**The effective electron mass and effective hole mass of crystals with the cubic perovskite structure**

This table brings together 9 crystals with the cubic perovskite structure and their effective electron mass and effective hole mass. The numbers come from PBE calculations run in FLEUR. For the geometry, we relied on structures that had already been relaxed with PBEsol. The mean atomic mass is fixed by the formula, so it is not a calculated result like the rest.

| crystal | mean atomic mass (u) | electron mass (mₑ) | hole mass (mₑ) |
|---|---|---|---|
| CsCdCl3 | 70.3 | 0.251 | 0.6 |
| YAlO3 | 32.8 | 0.458 | 0.7 |
| SrTiO3 | 36.7 | 0.544 | 1.2 |
| CsGeCl3 | 62.4 | 0.138 | 0.1 |
| CsPbCl3 | 89.3 | 0.260 | 0.2 |
| HfSnO3 | 69.0 | 0.246 | 0.4 |
| CsSnCl3 | 71.6 | 0.144 | 0.1 |
| TaAgO3 | 67.4 | 0.334 | 1.6 |
| ScGaO3 | 32.5 | 0.685 | 0.7 |

Of all the crystals in the table, ScGaO3 has the largest effective electron mass at 0.685 mₑ, while CsGeCl3 has the smallest effective electron mass at 0.138 mₑ. As a rule of thumb, the effective hole mass tends to be larger where the effective electron mass is larger. There are exceptions. Not every crystal fits, though. ScGaO3 has a larger effective electron mass than TaAgO3 (0.685 mₑ against 0.334 mₑ), yet a smaller effective hole mass (0.7 mₑ against 1.6 mₑ). With only one element changing down its group, the effective electron mass climbs steadily: CsGeCl3 0.138 mₑ, CsSnCl3 0.144 mₑ, CsPbCl3 0.260 mₑ.